A table of density and volume per atom for crystals of space group I4/mmm

Using SevenNet with SevenNet-0, the density and volume per atom of 13 crystals of space group I4/mmm were calculated, and they are listed in the following table. The mean atomic mass is taken from the formula, so it is not an output of the calculations.

```
crystal   mean atomic mass (u)  density (g/cm³)  volume per atom (Å³)
Mg2ScPO2                  26.1              3.1                  14.0
K2CoF4                    30.4              3.2                  16.0
Sr2CrO4                   41.6              5.1                  13.4
Zr2NbN3                   52.9              7.3                  12.0
Sr2ZnN2                   53.7              4.6                  19.5
BaO2                      56.4              5.4                  17.4
Ba3Sn2O7                  63.5              6.5                  16.1
NbNi3                     67.2              9.0                  12.5
Sb2TeS2                   87.0              5.7                  25.3
EuRu2Ge2                  99.9              8.8                  18.9
SnPb4S5                  110.8              6.9                  26.7
SnPb4Se5                 134.2              7.5                  29.7
Ag5Au4                   147.5             13.6                  18.1
```

Among these crystals, the volume per atom is largest for SnPb4Se5 (29.7 Å³) and smallest for Zr2NbN3 (12.0 Å³). The mean atomic mass and the volume per atom tend to rise together: a higher mean atomic mass usually goes with a larger volume per atom. Zr2NbN3 goes against this tendency: its mean atomic mass is higher than that of Mg2ScPO2 (52.9 u against 26.1 u), yet its volume per atom is smaller (12.0 Å³ against 14.0 Å³). The 3 crystals that contain tin have a mean volume per atom of 24.2 Å³, while the others have one of 16.7 Å³.